# Computed elastic constant C13, elastic constant C33 and Fermi velocity of crystals of space group P3m1

For 11 crystals of space group P3m1, we calculated the elastic constant C13, elastic constant C33 and Fermi velocity with PBEsol in the unnamed code, and the results are collected below.

```
crystal  C13 (GPa)  C33 (GPa)  mean Fermi velocity (×10⁵ m/s)
ZrWN        178.81     439.64                           6.305
TaMoN       256.57     448.07                           5.630
TiWN        191.73     467.79                           5.469
AgRhIr2     145.93     420.66                           4.587
CuAuPd2     133.97     285.87                           4.208
WMoSiGe     187.74     390.53                           4.202
HfMoSi      136.34     246.16                           4.200
CuAgRu      113.22     292.37                           3.936
TiMoSi      149.76     226.41                           3.137
Ti2AlCu      73.35     255.94                           2.723
NbVC        124.70     420.23                           2.362
```

Of all the entries, ZrWN comes out with the highest Fermi velocity (6.305 ×10⁵ m/s) and NbVC with the lowest Fermi velocity (2.362 ×10⁵ m/s). On the whole, crystals with a higher elastic constant C13 also have a higher Fermi velocity, though the trend is not strict. This does not hold for TiMoSi and CuAuPd2. The elastic constant C13 of TiMoSi is higher (149.76 GPa against 133.97 GPa), but its Fermi velocity of 3.137 ×10⁵ m/s is lower than the 4.208 ×10⁵ m/s of CuAuPd2. The mean Fermi velocity is 5.801 ×10⁵ m/s for the 3 crystals that contain nitrogen and 3.669 ×10⁵ m/s for all the others.